Survey of aluminium vacancies: maximum atomic spin moment and maximum gap near the Fermi level

For 8 aluminium vacancies, the maximum atomic spin moment and maximum gap near the Fermi level were calculated with LDA, using CP2K 2026.2. The table collects the results. Before these calculations, all structures were relaxed with a different method, PBE.

| crystal | crystal structure | defect | max. spin moment of an atom (μB) | max. gap near the Fermi level (eV) |
|---|---|---|---|---|
| Al2O3 | R-3c | Al vacancy, cell of 39 atoms | 0.46 | 5.28 |
| AlGaO3 | R3c | Al vacancy, cell of 39 atoms | 0.45 | 3.16 |
| GaAlN2 | P3m1 | Al vacancy, cell of 35 atoms | 0.70 | 2.01 |
| Al2GaP3 | Cm | Al vacancy (site 4 of 4), cell of 23 atoms | 0.48 | 1.26 |
| Al3Ga2As3P2 | Cm | Al vacancy (site 2 of 3), cell of 29 atoms | 0.29 | 1.09 |
| Al4PN3 | Pm | Al vacancy (site 4 of 4), +1.5% biaxial strain in the (001) plane, cell of 31 atoms | 0.40 | 0.53 |
| ZnAl2Se4 | I-4 | Al vacancy (site 1 of 2), cell of 34 atoms | 0.45 | 0.39 |
| Al4SbP3 | R3m | Al vacancy (site 4 of 4), cell of 31 atoms | 0.49 | 0.37 |

Knowing the maximum gap near the Fermi level of a crystal here says little about its maximum atomic spin moment. Averaged over the 4 crystals that contain phosphorus, the maximum gap near the Fermi level is 0.81 eV. For the remaining crystals it is 2.71 eV.